Below are outward shift of the neighbours, maximum shift of a host atom and defect formation energy for 14 carbon vacancies. They come from calculations with PET-OMAD-S, carried out in UPET.

| crystal | crystal structure | defect | mean outward shift of neighbours (Å) | max. shift of a host atom (Å) | defect formation energy (eV) |
|---|---|---|---|---|---|
| MoSi3C4 | P3m1 | C vacancy (site 3 of 4), cell of 31 atoms | -0.128 | 0.40 | 1.28 |
| SiSn3C4 | P-43m | C vacancy, cell of 31 atoms | 0.030 | 0.33 | 0.36 |
| ScTaC2 | P6_3/mmc | C vacancy, cell of 31 atoms | 0.049 | 0.23 | -0.03 |
| TaC | P6_3mc | C vacancy (site 2 of 2), cell of 31 atoms | -0.177 | 0.19 | 1.09 |
| MgHfOs2C4 | P4mm | C vacancy (site 2 of 4), cell of 31 atoms | -0.118 | 0.18 | 0.17 |
| Ta2VC3 | I4/mmm | C vacancy (next to 2 Ta and 4 V), cell of 29 atoms | 0.156 | 0.18 | -0.19 |
| NbVC2 | R-3m | C vacancy, cell of 27 atoms | 0.112 | 0.16 | -0.53 |
| HfTiCN | R3m | C vacancy, cell of 63 atoms | 0.096 | 0.13 | 1.82 |
| ZrTaC2 | Pmm2 | C vacancy (site 3 of 6), cell of 23 atoms | 0.081 | 0.10 | 1.23 |
| Nb2CN | Imma | C vacancy (site 2 of 2), cell of 31 atoms | 0.059 | 0.08 | 0.23 |
| Ta7NbC8 | C2/m | C vacancy (site 1 of 4), cell of 31 atoms | 0.067 | 0.08 | 0.24 |
| NbCr2Al2MoC2 | P3m1 | C vacancy (next to 3 Cr and 3 Mo), cell of 31 atoms | -0.065 | 0.07 | 1.11 |
| Zr2HfCN2 | P3m1 | C vacancy, cell of 23 atoms | 0.064 | 0.07 | 1.87 |
| TaNbCN | R3m | C vacancy, cell of 27 atoms | -0.031 | 0.06 | 0.84 |

Sorting by defect formation energy does not bring the maximum shifts of a host atom into any recognisable order.

For the defect energies, the defects are neutral and the pure elements serve as the source and sink of atoms.